**Mean nearest-neighbour distance and surface energy of films with (10-11) faces, calculated values**

I computed the mean nearest-neighbour distance and surface energy for 14 films with (10-11) faces with MACE-MPA-0, using MACE, and collect the results in the following table.

```
crystal,crystal structure,film,mean nearest-neighbour distance (Å),surface energy (J/m²)
Y(10-11),hcp,5.4 Å,3.37,0.806
Al(10-11),P6_3/mmc,7.8 Å,2.81,0.850
Pd2Pt3(10-11),R-3m,9.5 Å,2.72,1.863
BaSi2(10-11),P6/mmm,17.3 Å,2.71,0.372
Pd4Mo(10-11),R-3m,9.5 Å,2.68,1.704
Pt4Os(10-11),R-3m,9.5 Å,2.67,2.019
GeSb2Te2Se2(10-11),R-3m,7.1 Å,2.67,0.114
Cu3Ge(10-11),P6_3/mmc,12.2 Å,2.54,1.126
PtAs2(10-11),P-3m1,15.7 Å,2.51,0.365
Ni4Pd(10-11),R-3m,4.4 Å,2.40,1.978
Sc2O3(10-11),R-3c,6.6 Å,2.03,1.000
TiO(10-11),P-62m,9.5 Å,1.98,1.144
Ga2O3(10-11),R-3c,6.2 Å,1.89,0.638
MgSiO3(10-11),R-3,8.0 Å,1.78,1.578
```

In this table Y(10-11) has the largest mean nearest-neighbour distance, 3.37 Å, and MgSiO3(10-11) the smallest, 1.78 Å. Knowing the surface energy of a crystal in this table tells me little about its mean nearest-neighbour distance.